Below are 19 crystals of space group R3 that contain oxygen with their effective electron mass and lattice parameter a. The values were calculated with PBEsol, using SIESTA. The mean atomic mass in the table is not a calculated result. It follows from the formula.

| crystal | mean atomic mass (u) | electron mass (mₑ) | a (Å) |
|---|---|---|---|
| Na2TaNbO6 | 42 | 0.595 | 5.50 |
| LiZr2BiO6 | 49 | 0.689 | 5.63 |
| Mg2CdO3 | 35 | 0.252 | 5.87 |
| KLiNb2O6 | 33 | 1.081 | 5.54 |
| ScGa2InO6 | 40 | 0.279 | 5.25 |
| Al2GaInO6 | 33 | 0.279 | 5.07 |
| Li2TaNbO6 | 38 | 1.198 | 5.21 |
| Zn2SiSnO6 | 37 | 0.255 | 5.10 |
| ScGaIn2O6 | 44 | 0.269 | 5.36 |
| AlGa2InO6 | 38 | 0.246 | 5.11 |
| LaAl2SbO6 | 41 | 0.425 | 5.36 |
| NaLiTa2O6 | 49 | 2.357 | 5.35 |
| ScAlGaInO6 | 35 | 0.324 | 5.19 |
| YAl3O6 | 27 | 0.416 | 5.04 |
| NaLiNb2O6 | 31 | 1.134 | 5.35 |
| MgZn3Cd2O6 | 45 | 0.139 | 5.84 |
| MgZnGe2O6 | 33 | 0.271 | 5.01 |
| MgZnSn2O6 | 42 | 0.220 | 5.34 |
| ZnCdSiGeO6 | 37 | 0.250 | 4.98 |

The effective electron mass is largest for NaLiTa2O6 (2.357 mₑ) and smallest for MgZn3Cd2O6 (0.139 mₑ). I see no clear link between the lattice parameter a and the effective electron mass here.